## Calculated Young's modulus and bulk modulus for crystals that contain iodine

Here are 14 crystals that contain iodine with their Young's modulus and bulk modulus. These values come from PET-MAD-S 1.6 calculations run in UPET 0.3.1.

| crystal | Young's modulus (GPa) | bulk modulus (GPa) |
|---|---|---|
| Li4PbSe2I2 (P4/mmm) | 31.2 | 24.6 |
| CsTlIBr (P4/mmm) | 14.1 | 12.6 |
| BaSrI2F2 (R-3m) | 15.3 | 15.6 |
| Cs2CdPbI6 (Fm-3m) | 20.0 | 18.1 |
| NaCaLaI6 (P312) | 23.3 | 18.8 |
| Cs2GePbI6 (P4/m) | 21.7 | 17.1 |
| LaSc2S4I (P4/mmm) | 23.6 | 50.4 |
| CsPbI3 (P4/mbm) | 17.4 | 16.0 |
| Cs4SnPb3I12 (Im-3m) | 18.9 | 15.3 |
| Au4IN (I-4m2) | 53.3 | 90.7 |
| Pb4CI4 (I4/mmm) | 24.9 | 33.8 |
| Li4AgI5 (R-3m) | 36.4 | 23.8 |
| CsSr2AsI2 (P-6m2) | 21.3 | 21.2 |
| Bi2SeSI2 (Pmc2_1) | 16.1 | 12.6 |

On the whole, Young's modulus and bulk modulus rise together here. Where the Young's modulus is higher, the bulk modulus is usually higher as well. Li4AgI5 and LaSc2S4I go against the trend. The Young's modulus is higher for Li4AgI5 (36.4 GPa versus 23.6 GPa), but the bulk modulus of Li4AgI5 (23.8 GPa) is lower than that of LaSc2S4I (50.4 GPa).